Calculated effective hole mass, volume per atom and formation energy of crystals of three elements

Calculations with PBE in GPAW provided the effective hole mass, volume per atom and formation energy of the 9 crystals of three elements in the table.

| crystal | hole mass (mₑ) | volume per atom (Å³) | formation energy (eV/atom) |
|---|---|---|---|
| SnSiO4 (I4_1/amd) | 2.51 | 11.00 | -2.0006 |
| YTaO4 (I-4m2) | 2.92 | 14.95 | -3.2008 |
| SnPbO3 (R32) | 1.03 | 15.33 | -1.2968 |
| ZrSiO4 (P321) | 1.58 | 20.87 | -2.9160 |
| Al2AsP (Cm) | 0.29 | 22.21 | -0.5526 |
| KAgBr2 (P-3m1) | 1.17 | 30.46 | -1.0744 |
| K3BiS4 (Cmc2_1) | 1.45 | 31.13 | -0.7816 |
| NaBiSe2 (P3m1) | 0.30 | 34.38 | -0.6117 |
| Tl3PBr6 (Fm-3m) | 0.07 | 36.00 | -0.6500 |

For most pairs of crystals in the table, the one with the higher formation energy has the smaller effective hole mass. Compared with SnPbO3, K3BiS4 has a higher formation energy (-0.7816 eV/atom against -1.2968 eV/atom) and nevertheless a larger effective hole mass (1.45 mₑ against 1.03 mₑ). PBE usually gives volumes slightly larger than measured, and therefore densities slightly too low.